**Band gaps for a set of crystals of two elements**

For 11 crystals of two elements, the band gaps were calculated with B3LYP, using PySCF 2.15.1. The values are collected below. These values rest on structures relaxed earlier with rev-vdW-DF2. The mean atomic mass needs no calculation of the crystal. It is fixed by the chemical formula.

```
crystal,structure,band gap (eV),mean atomic mass (u)
PbTe,rock salt,1.8,167.4
WTe2,P6_3/mmc,1.7,146.3
PbSe,rock salt,1.5,143.1
PbS,rock salt,1.6,119.6
MoTe2,P6_3/mmc,1.7,117.0
WSe2,P6_3/mmc,1.9,113.9
PdBr2,C2/c,2.0,88.7
MoSe2,P6_3/mmc,1.9,84.6
WS2,P6_3/mmc,2.0,82.7
MoS2,P6_3/mmc,2.0,53.4
GeS,Pnma,2.3,52.3
```

The band gap and the mean atomic mass tend to run against each other. A larger band gap usually comes with a lower mean atomic mass. One case against the tendency: PbTe has a band gap of 1.8 eV and PbS one of 1.6 eV, but the mean atomic mass of PbTe (167.4 u) is higher than that of PbS (119.6 u). The band gap is largest for GeS (2.3 eV) and smallest for PbSe (1.5 eV).